Below, 6 phosphorus-doped crystals that contain tin with their change in volume per atom, substitution energy and distance to the site's neighbours, each value calculated at the PBE level in the unnamed plane-wave code.

```
crystal    crystal structure                     defect  change in volume (%)  substitution energy (eV)  mean distance to neighbours (Å)
Ge15Sn                    Cm  P-doped, cell of 32 atoms                -0.357                      0.42                            2.457
Si2Ge5Sn                P3m1  P-doped, cell of 32 atoms                -1.730                      0.02                            2.452
Si5Sn                   P3m1  P-doped, cell of 24 atoms                -0.535                      0.36                            2.476
Si7Sn                  P-43m  P-doped, cell of 32 atoms                -0.691                      0.38                            2.374
SnGeSiC                  R3m  P-doped, cell of 28 atoms                 3.929                     -0.99                            2.262
Si4GeSnC4                 Cm  P-doped, cell of 30 atoms                -0.406                      1.47                            1.855
```

The highest substitution energy in the table belongs to P-doped Si4GeSnC4 (1.47 eV), the lowest to P-doped SnGeSiC (-0.99 eV). I see no consistent connection between substitution energy and distance to the site's neighbours in these data.